### Calculated elastic constant C44, lattice parameter a and elastic constant C12 of crystals with the bcc structure

For 10 crystals with the bcc structure, the elastic constant C44, lattice parameter a and elastic constant C12 were calculated with PET-OMAD-S, using UPET. The values are given in the table below.

| crystal | C44 (GPa) | a (Å) | C12 (GPa) |
|---|---|---|---|
| Ag | 67.19 | 3.22 | 116.03 |
| Au | 57.32 | 3.24 | 169.25 |
| Zr | 19.77 | 3.52 | 88.62 |
| Mg | 31.58 | 3.55 | 34.88 |
| In | 13.10 | 3.72 | 40.67 |
| Sb | 16.74 | 3.73 | 59.61 |
| Bi | 20.63 | 3.91 | 57.09 |
| Na | 6.13 | 4.17 | 7.85 |
| K | 3.10 | 5.21 | 6.14 |
| Rb | 1.75 | 5.53 | 4.27 |

For most entries, a larger lattice parameter a is accompanied by a lower elastic constant C44. This does not hold for Bi and In. The lattice parameter a of Bi is larger (3.91 Å against 3.72 Å), but its elastic constant C44 is higher (20.63 GPa against 13.10 GPa).